Calculated values of the densities of states near the Fermi level are reported for 7 crystals of three elements. GPAW was used throughout, with PBE as the method. The crystal structures had been relaxed beforehand with PBEsol. No calculation is involved in the mean atomic mass, which is fixed by the formula of each compound.

| crystal | structure | mean atomic mass (u) | DOS within 0.2 eV of the Fermi level (states/eV per atom) |
|---|---|---|---|
| Zr2SiC3 | Cm | 41.1 | 0.41 |
| Mn2PCl | P3m1 | 44.1 | 0.69 |
| ScNbGa4 | F222 | 69.5 | 0.71 |
| GePb4C3 | P-4m2 | 117.2 | 0.18 |
| TaNbIr2 | P4/mmm | 164.6 | 0.77 |
| AuPdSn8 | C222 | 125.3 | 0.38 |
| AlCoCu | Imma | 49.8 | 0.55 |

Of all entries, TaNbIr2 shows the highest density of states near the Fermi level (0.77 states/eV per atom) and GePb4C3 the lowest (0.18 states/eV per atom). No consistent trend linking the density of states near the Fermi level to the mean atomic mass can be identified from the values listed.